This table holds band gaps of 13 crystals of space group P-3m1. None of it is measured. I calculated everything with r2SCAN+rVV10 in VASP 6.6.1. All structures had been relaxed with r2SCAN+D3(BJ) first. The mean atomic mass follows from the formula alone.

```
crystal    band gap (eV)  mean atomic mass (u)
TiN2O6F2           1.632                 19.08
TiP2O6F2           2.763                 22.16
TiAs2O6F2          2.864                 30.15
TiSb2O6F2          2.162                 38.67
Sc2CdSnO6          0.781                 41.70
TiReS4             0.000                 60.39
HfNbS4             0.000                 66.61
ReMoS4             0.000                 68.40
ReWS4              0.000                 83.05
GeSnSe4            0.252                 84.54
GaInSe2            0.910                 85.62
Pt2Se3S            0.000                109.86
PtAs2              0.000                114.97
```

The group series TiN2O6F2 1.632 eV, TiP2O6F2 2.763 eV, TiAs2O6F2 2.864 eV, TiSb2O6F2 2.162 eV shows no monotonic change in the band gap. Where the band gap is larger, the mean atomic mass is mostly lower. Compare GaInSe2 and TiReS4. The band gap of GaInSe2 is larger (0.910 eV against 0.000 eV), but its mean atomic mass, 85.62 u, is higher than that of TiReS4, 60.39 u. I also find GeSnSe4 and HfNbS4 out of line. With 0.252 eV for GeSnSe4 and 0.000 eV for HfNbS4, GeSnSe4 has the larger band gap. Its mean atomic mass, 84.54 u, is still higher than that of HfNbS4, 66.61 u. I split the table: 4 crystals contain fluorine, with a mean band gap of 2.355 eV. The rest have a mean of 0.216 eV.